Table of density of states near the Fermi level, maximum atomic spin moment and work function for films that contain palladium

Using the unnamed code with r2SCAN, we calculated the density of states near the Fermi level, maximum atomic spin moment and work function for 9 films that contain palladium. The table shows what came out. Before these calculations, the structures were relaxed with a different method, PBEsol.

| crystal | crystal structure | film | DOS within 0.2 eV of the Fermi level (states/eV per atom) | max. spin moment of an atom (μB) | work function (eV) |
|---|---|---|---|---|---|
| Fe6PdPt(111) | – | 8 Å, Pd at the surface | 1.079 | 3.13 | 4.89 |
| Fe3CoNiPd(010) | Amm2 | 3.6 Å | 0.732 | 3.17 | 4.54 |
| Th5Mn4Pd6Si10(100) | – | 10 Å, Mn at the surface | 0.541 | 3.43 | 4.05 |
| Mn5Pd3Pt2Ge5(10-10) | – | 10 Å, Pt at the surface | 0.325 | 3.98 | 4.69 |
| NiPd(110) | P4/mmm | 5.6 Å | 1.158 | 1.05 | 4.84 |
| MnCoNiPd(110) | Pmm2 | 4.2 Å | 0.664 | 3.89 | 4.68 |
| Ni6AuPd(110) | – | 8 Å, Au at the surface | 1.039 | 0.91 | 5.04 |
| Mn2FeCoPd2Si2(110) | – | 8 Å, Co at the surface | 0.409 | 3.95 | 4.53 |
| Ni3Pd(110) | – | 8 Å, Pd at the surface | 1.087 | 0.94 | 4.85 |

The work function spans from 4.05 eV for Th5Mn4Pd6Si10(100) to 5.04 eV for Ni6AuPd(110). The work function and the maximum atomic spin moment mostly move in opposite directions here. Mn5Pd3Pt2Ge5(10-10) and Th5Mn4Pd6Si10(100) go against this. Although Mn5Pd3Pt2Ge5(10-10) has the larger work function of the two, 4.69 eV against 4.05 eV, its maximum atomic spin moment is larger, 3.98 μB against 3.43 μB. The mean work function is 4.49 eV for the 4 crystals that contain manganese and 4.83 eV for those that do not.